The table below lists the density of states near the Fermi level and mean nearest-neighbour distance of 14 films that contain vanadium, all of which I calculated with LDA in VASP.

| crystal | crystal structure | film | DOS within 0.2 eV of the Fermi level (states/eV per atom) | mean nearest-neighbour distance (Å) |
|---|---|---|---|---|
| VWO4(010) | Cmmm | 10.1 Å | 0.56 | 1.89 |
| VIrO4(100) | Cmmm | 12.6 Å | 0.79 | 1.88 |
| Sc2VN3(10-10) | P-3m1 | 5.2 Å | 0.55 | 1.97 |
| VRuO4(010) | P2_1/c | 9.5 Å | 0.63 | 1.85 |
| TiVCo2Si2(010) | P2_1/m | 5.4 Å | 1.25 | 2.29 |
| TaVC2(10-10) | R-3m | 4.4 Å | 0.74 | 2.01 |
| V5Se2O8(100) | – | 11 Å, Se at the surface | 0.66 | 1.90 |
| VN(110) | zinc blende | 13.8 Å | 0.81 | 1.85 |
| Ta2VCN2(010) | Amm2 | 17.8 Å | 0.49 | 1.96 |
| TiVSi4(001) | – | 8 Å, V at the surface | 0.70 | 2.44 |
| ZrVSi2(100) | Pmn2_1 | 5.5 Å | 0.86 | 2.44 |
| VNi2(001) | Immm | 11.1 Å | 1.16 | 2.45 |
| VReW(001) | – | 13 Å, Re at the surface | 0.59 | 2.52 |
| VO2(100) | P4_2/mnm | 11.3 Å | 0.65 | 1.83 |

Of all the crystals in the table, TiVCo2Si2(010) has the highest density of states near the Fermi level (1.25 states/eV per atom) and Ta2VCN2(010) the lowest (0.49 states/eV per atom). As far as this table shows, the density of states near the Fermi level does not follow the mean nearest-neighbour distance in any obvious way. A similar mean nearest-neighbour distance does not mean a similar density of states near the Fermi level here. TiVSi4(001) and VNi2(001) have mean nearest-neighbour distances of 2.44 Å and 2.45 Å, but densities of states near the Fermi level of 0.70 states/eV per atom and 1.16 states/eV per atom. For the 3 crystals that contain silicon, I got a mean density of states near the Fermi level of 0.94 states/eV per atom, compared with 0.69 states/eV per atom for all other crystals in the table.